The table lists the mean nearest-neighbour distance, formation energy and density of 10 crystals that contain titanium, as calculated at the r2SCAN level with VASP.

| crystal | structure | mean nearest-neighbour distance (Å) | formation energy (eV/atom) | density (g/cm³) |
|---|---|---|---|---|
| Hf2Ti2C3N | R-3m | 2.2143 | -1.31 | 9.366 |
| Hf2Ti4C3N3 | Cm | 2.1731 | -1.56 | 8.183 |
| NaHfTiBiO6 | F-43m | 2.1178 | -2.68 | 7.375 |
| HfTiMoSi6 | P2 | 2.5510 | -0.46 | 6.286 |
| Zr2Ti5C3N4 | R3m | 2.1704 | -1.54 | 5.751 |
| CsKTiAg2Te4 | Pma2 | 2.9382 | -0.85 | 4.963 |
| ZrTi7S8 | P-6m2 | 2.4863 | -1.67 | 4.636 |
| ZrTiO4 | I-4m2 | 1.9858 | -3.52 | 4.356 |
| SrCa2Ti3O9 | Amm2 | 2.0159 | -3.45 | 4.313 |
| TiO2 | P3_121 | 1.8115 | -3.22 | 2.235 |

Where the formation energy is higher, the mean nearest-neighbour distance is mostly larger too. Zr2Ti5C3N4 goes against this: its formation energy is higher than that of ZrTi7S8 (-1.54 eV/atom against -1.67 eV/atom), yet its mean nearest-neighbour distance is smaller (2.1704 Å against 2.4863 Å).